### Surface energy and mean nearest-neighbour distance of films with (100) faces that contain silicon

The table lists the surface energy and mean nearest-neighbour distance of 15 films with (100) faces that contain silicon, calculated with PET-MAD-S 1.6 in UPET.

\begin{tabular}{lrrrr}
\hline
crystal & crystal structure & film & surface energy (J/m²) & mean nearest-neighbour distance (Å) \\
\hline
NbW2Si6(100) & C2/m & 12.0 Å & 2.09 & 2.56 \\
LaPd2Si2(100) & I4/mmm & 8.6 Å & 1.40 & 2.55 \\
TaReSi4(100) & C2/m & 7.9 Å & 1.72 & 2.54 \\
LaIrSi3(100) & I4mm & 6.4 Å & 1.30 & 2.53 \\
MgAl2InSi2(100) & Pmn2\_1 & 4.0 Å & 0.68 & 2.53 \\
ZrTiSi2(100) & Pmn2\_1 & 5.5 Å & 1.97 & 2.49 \\
ZrCuSi2(100) & P4/nmm & 5.5 Å & 2.07 & 2.47 \\
Pt2SiSn(100) & Pmn2\_1 & 5.4 Å & 1.31 & 2.45 \\
TiPtSi2(100) & Pmn2\_1 & 4.0 Å & 1.30 & 2.43 \\
PdPtSiGe(100) & Pmn2\_1 & 5.4 Å & 1.36 & 2.43 \\
PtSi(100) & Pnma & 11.1 Å & 1.48 & 2.39 \\
VCoSi(100) & Pnma & 11.9 Å & 3.48 & 2.31 \\
CdAg2SiS4(100) & I-42m & 5.5 Å & 0.55 & 2.23 \\
Ti3MoSi2C6(100) & C2 & 9.7 Å & 1.79 & 1.90 \\
Mg2SiSnN4(100) & I-4 & 7.1 Å & 3.14 & 1.85 \\
\hline
\end{tabular}

Sorting the rows by surface energy leaves the mean nearest-neighbour distance without any recognisable pattern. The surface energy is highest for VCoSi(100), at 3.48 J/m², and lowest for CdAg2SiS4(100), at 0.55 J/m².